### Computed densities of states near the Fermi level of crystals of space group P3m1

For 13 crystals of space group P3m1, the table gives the densities of states near the Fermi level that SIESTA 5.4.2 yields at the LDA level. Unlike the other columns, the mean atomic mass depends only on the formula.

| crystal | mean atomic mass (u) | DOS within 0.2 eV of the Fermi level (states/eV per atom) |
|---|---|---|
| ZrHfTaN3 | 82.11 | 0.33 |
| Ga3CoAu | 93.01 | 0.26 |
| Si3GeC2 | 30.15 | 0.23 |
| Ge3Sn4Pb | 112.49 | 0.14 |
| GaGe2BiSe5 | 90.98 | 0.32 |
| BaCd2SbP | 102.98 | 0.03 |
| CoNiCu2 | 61.18 | 0.87 |
| TiWSeS3 | 67.81 | 0.26 |
| GaInSbAs | 95.31 | 0.10 |
| AlGaBi2 | 128.67 | 0.04 |
| Ga2Ag2TeSe3 | 89.96 | 0.47 |
| NbRuN2 | 55.50 | 0.40 |
| VWSe2S2 | 76.14 | 0.54 |

Where the mean atomic mass is higher, the density of states near the Fermi level is usually lower. An exception is Ga2Ag2TeSe3, whose mean atomic mass of 89.96 u is higher than that of Si3GeC2 (30.15 u), while its density of states near the Fermi level, 0.47 states/eV per atom, is higher than that of Si3GeC2, 0.23 states/eV per atom. The density of states near the Fermi level reaches its maximum for CoNiCu2 (0.87 states/eV per atom) and its minimum for BaCd2SbP (0.03 states/eV per atom).